## Substitution energy and maximum atomic spin moment of point defects in crystals that contain copper

The table covers 15 point defects in crystals that contain copper. Each row gives the substitution energy and maximum atomic spin moment as calculated with r2SCAN in VASP 6.6.1.

| crystal | crystal structure | defect | substitution energy (eV) | max. spin moment of an atom (μB) |
|---|---|---|---|---|
| CuCSN | P6_3mc | Si-doped, cell of 32 atoms | 3.44 | 0.124 |
| CuBS2 | I-42d | Br-doped, cell of 32 atoms | 2.15 | 0.198 |
| Cu3PS4 | Pmn2_1 | Sb-doped, cell of 32 atoms | 2.19 | 0.203 |
| CdCu2GeS4 | Pmn2_1 | Br-doped, cell of 32 atoms | 1.05 | 0.225 |
| Cu2O | Pn-3m | Sb-doped, cell of 24 atoms | 1.06 | 0.337 |
| Cu4O3 | I4_1/amd | Cd-doped, cell of 28 atoms | −0.36 | 0.591 |
| Cu2ZnSnSe4 | I-4 | Re-doped, cell of 40 atoms | 2.43 | 0.738 |
| ScCuTeS | Pmm2 | Ti-doped, cell of 32 atoms | 1.47 | 0.803 |
| CuInS2 | I-42d | Nb-doped, cell of 32 atoms | 0.33 | 1.341 |
| Cu3Pt | Cu3Au type | Co-doped, cell of 32 atoms | 1.08 | 1.920 |
| YCuO2 | R-3m | Co-doped, cell of 28 atoms | 0.25 | 1.983 |
| TlCu2Te2 | I4/mmm | Mn-doped, cell of 25 atoms | −0.81 | 4.098 |
| CuAsS | Pnma | Mn-doped, cell of 24 atoms | −0.21 | 4.242 |
| Cu2ZnSnS4 | I-4 | Mn-doped, cell of 32 atoms | −0.26 | 4.290 |
| InCuSe2 | I-42d | Gd-doped, cell of 32 atoms | −2.32 | 6.804 |

There is a tendency for the maximum atomic spin moment to be smaller where the substitution energy is higher. An exception to this is Co-doped Cu3Pt compared with Cd-doped Cu4O3. Its substitution energy is higher (1.08 eV against −0.36 eV), and still its maximum atomic spin moment (1.920 μB) is larger than that of Cd-doped Cu4O3 (0.591 μB). The same happens with Re-doped Cu2ZnSnSe4 and Br-doped CdCu2GeS4. Although Re-doped Cu2ZnSnSe4 has the higher substitution energy, 2.43 eV against 1.05 eV, its maximum atomic spin moment of 0.738 μB is larger than that of Br-doped CdCu2GeS4, which is 0.225 μB. Si-doped CuCSN sits at the low end with a maximum atomic spin moment of 0.124 μB, and Gd-doped InCuSe2 at the high end with 6.804 μB.